## Tabulated band gaps of crystals of three elements

For 14 crystals of three elements, the band gaps were calculated with revPBE in PySCF. The results are given in the following table. The crystal structures used here had previously been relaxed with LDA. The values of mean atomic mass were taken from the formulas and are not outputs of the calculations.

| crystal | structure | mean atomic mass (u) | band gap (eV) |
|---|---|---|---|
| TiSi3C4 | P3m1 | 22.52 | 1.13 |
| Al2SbAs | R3m | 62.66 | 0.57 |
| K5SeCl3 | P-62m | 42.31 | 0.91 |
| CsPbBr3 | Pnma | 115.96 | 2.82 |
| Cr2MoO9 | P4/mmm | 28.66 | 0.00 |
| Si3Ge2C | P3m1 | 40.25 | 0.00 |
| Ge2Pb3C | P3m1 | 129.81 | 0.00 |
| BaPbO3 | cubic perovskite | 78.51 | 0.00 |
| K5SCl3 | P-62m | 37.10 | 1.07 |
| MoTe2O9 | P4/mmm | 41.26 | 0.00 |
| BaSnO3 | cubic perovskite | 60.81 | 0.86 |
| BaZrO3 | cubic perovskite | 55.31 | 3.23 |
| K5TeCl3 | P-62m | 47.72 | 0.69 |
| Pt2SiGe | Pmn2_1 | 122.72 | 0.00 |

From these data, no systematic connection between band gap and mean atomic mass can be identified. Going down the group for the one changing element, the band gap decreases consistently: K5SCl3 1.07 eV, K5SeCl3 0.91 eV, K5TeCl3 0.69 eV.

Band gaps from revPBE are, as a rule, smaller than those measured.